## Debye temperature and minimum optical phonon frequency across crystals of space group P2_13

Below are Debye temperature and minimum optical phonon frequency of 10 crystals of space group P2_13. All values come from PBEsol calculations in VASP.

| crystal | elastic Debye temperature (K) | min. optical phonon at Γ (cm⁻¹) |
|---|---|---|
| CoAsS | 579 | 159.0 |
| CoGe | 450 | 144.5 |
| NiAsS | 447 | 120.3 |
| NiSbS | 377 | 91.0 |
| GaRh | 374 | 111.0 |
| IrSi | 368 | 117.4 |
| AlPt | 347 | 99.0 |
| IrSbTe | 326 | 90.7 |
| GaPt | 277 | 73.5 |
| NiBiSe | 266 | 64.7 |

The highest Debye temperature is found for CoAsS and the lowest Debye temperature for NiBiSe, at 579 K and 266 K. Where the Debye temperature is higher, the minimum optical phonon frequency is mostly higher as well. Against this tendency, NiSbS has a higher Debye temperature than IrSi (377 K against 368 K) and still a lower minimum optical phonon frequency (91.0 cm⁻¹ against 117.4 cm⁻¹). The 3 crystals that contain sulfur have a mean Debye temperature of 468 K, the others one of 344 K.